Calculations with r2SCAN in the unnamed code gave the minimum direct gap, bulk modulus, Debye temperature and mean nearest-neighbour distance for 7 crystals that contain lead, which are tabulated below.

```json
[
  {"crystal": "BaTi2PbO6 (Fm-3m)", "minimum direct gap (eV)": 2.28, "bulk modulus (GPa)": 186.8, "elastic Debye temperature (K)": 562, "mean nearest-neighbour distance (Å)": 2.147},
  {"crystal": "PbTiO3 (cubic perovskite)", "minimum direct gap (eV)": 1.92, "bulk modulus (GPa)": 192.9, "elastic Debye temperature (K)": 509, "mean nearest-neighbour distance (Å)": 2.131},
  {"crystal": "SrSn2PbO6 (P4/mmm)", "minimum direct gap (eV)": 3.15, "bulk modulus (GPa)": 168.8, "elastic Debye temperature (K)": 493, "mean nearest-neighbour distance (Å)": 2.199},
  {"crystal": "PbF2 (fluorite)", "minimum direct gap (eV)": 5.07, "bulk modulus (GPa)": 77.2, "elastic Debye temperature (K)": 229, "mean nearest-neighbour distance (Å)": 2.564},
  {"crystal": "SnPb3Se4 (Cmmm)", "minimum direct gap (eV)": 0.15, "bulk modulus (GPa)": 51.7, "elastic Debye temperature (K)": 215, "mean nearest-neighbour distance (Å)": 3.054},
  {"crystal": "Sn9Pb3O16 (C222)", "minimum direct gap (eV)": 0.61, "bulk modulus (GPa)": 55.3, "elastic Debye temperature (K)": 214, "mean nearest-neighbour distance (Å)": 2.132},
  {"crystal": "SnPb3Te4 (Cmmm)", "minimum direct gap (eV)": 0.63, "bulk modulus (GPa)": 42.5, "elastic Debye temperature (K)": 193, "mean nearest-neighbour distance (Å)": 3.231}
]
```

The bulk modulus tended to rise with the Debye temperature. Against this tendency, the Debye temperature of BaTi2PbO6 (562 K) exceeded that of PbTiO3 (509 K), while the bulk modulus of BaTi2PbO6, at 186.8 GPa, was lower than that of PbTiO3, at 192.9 GPa. For the 4 crystals that contain oxygen, the mean bulk modulus came to 151.0 GPa. For the remaining crystals it came to 57.1 GPa. Of the crystals listed, PbTiO3 had the highest bulk modulus (192.9 GPa) and SnPb3Te4 the lowest (42.5 GPa).